For 13 point defects in crystals that contain carbon, distance to the site's neighbours and change in volume per atom were calculated with UPET at the PET-OMat-S level, and the results are collected below.

| crystal | crystal structure | defect | mean distance to neighbours (Å) | change in volume (%) |
|---|---|---|---|---|
| Nb3CN2 | Amm2 | 16.7% V | 2.1974 | -3.4 |
| CdCO3 | R-3c | 25% Ga | 2.2317 | -2.2 |
| ZrNb2CN2 | Immm | Ti-doped, cell of 30 atoms | 2.2096 | -1.3 |
| Hf3GaC | Cmcm | 5.56% Mn | 2.1477 | -1.2 |
| Al6C3N2 | R-3m | Fe-doped, cell of 44 atoms | 1.8838 | -0.9 |
| HfMoSi2C4 | P3m1 | W-doped, cell of 32 atoms | 2.0361 | 0.1 |
| C | diamond | B-doped, cell of 54 atoms | 1.5868 | 0.6 |
| Si5PbC6 | Cm | Ga-doped, cell of 24 atoms | 2.0589 | 1.6 |
| Zr3Al4C6 | R-3m | 4.17% P | 2.4908 | 1.7 |
| Zr6CN5 | P-3m1 | 5% S | 2.4894 | 1.9 |
| YB2C2 | P4/mbm | S-doped, cell of 40 atoms | 1.7852 | 2.7 |
| TaSiC2 | P6_3mc | In-doped, cell of 32 atoms | 2.1990 | 3.1 |
| TaNbC2 | P-6m2 | 12.5% P | 2.4318 | 5.8 |

- The largest distance to the site's neighbours in the table belongs to Zr3Al4C6 with 4.17% P, at 2.4908 Å, and the smallest to B-doped C, at 1.5868 Å.
- In this table, distance to the site's neighbours and change in volume per atom show no clear relation to each other.
- Averaged over the 3 crystals that contain zirconium, the distance to the site's neighbours is 2.3966 Å, compared with 2.0558 Å for all others.
- The distance to the site's neighbours of Ti-doped ZrNb2CN2 (2.2096 Å) is close to that of In-doped TaSiC2 (2.1990 Å), but the change in volume per atom is not: -1.3 % compared with 3.1 %.